Here we compare 10 point defects in crystals that contain strontium. For each one the table gives the maximum gap near the Fermi level and maximum shift of a host atom. The values come from PBEsol calculations in VASP 6.6.1.

| crystal | crystal structure | defect | max. gap near the Fermi level (eV) | max. shift of a host atom (Å) |
|---|---|---|---|---|
| SrZn2P2 | P-3m1 | Sr vacancy, cell of 29 atoms | 0.737 | 0.04 |
| Sr2HfO4 | P4_2/ncm | O vacancy (site 3 of 3), cell of 27 atoms | 1.993 | 0.05 |
| SrO | rock salt | O vacancy, cell of 31 atoms | 2.506 | 0.06 |
| SrLi4Se2I2 | P4/mmm | I vacancy (4-fold site), cell of 35 atoms | 1.460 | 0.11 |
| NaSr2ClO6 | Fm-3m | O vacancy, cell of 39 atoms | 1.037 | 0.13 |
| Ba2SrWO6 | R-3 | Ba vacancy, cell of 29 atoms | 3.060 | 0.24 |
| SrTiO3 | I4/mcm | Sr vacancy, cell of 39 atoms | 1.922 | 0.24 |
| SrSb2O6 | P-31m | Sr interstitial, cell of 28 atoms | 1.756 | 0.38 |
| BaSrTi2O6 | Pmm2 | Sr-on-Ti antisite, cell of 30 atoms | 2.292 | 0.78 |
| SrSi2 | Pnma | Si vacancy (site 2 of 3), cell of 23 atoms | 0.264 | 0.89 |

The maximum gap near the Fermi level of the Ba vacancy in Ba2SrWO6 is 3.060 eV. This is the largest value here. The smallest value belongs to the Si vacancy in SrSi2, at 0.264 eV. The maximum gap near the Fermi level neither rises nor falls in any clear way with the maximum shift of a host atom here. Group the crystals. Those that contain oxygen (7 of them) average 2.081 eV in maximum gap near the Fermi level. The remaining ones average 0.820 eV.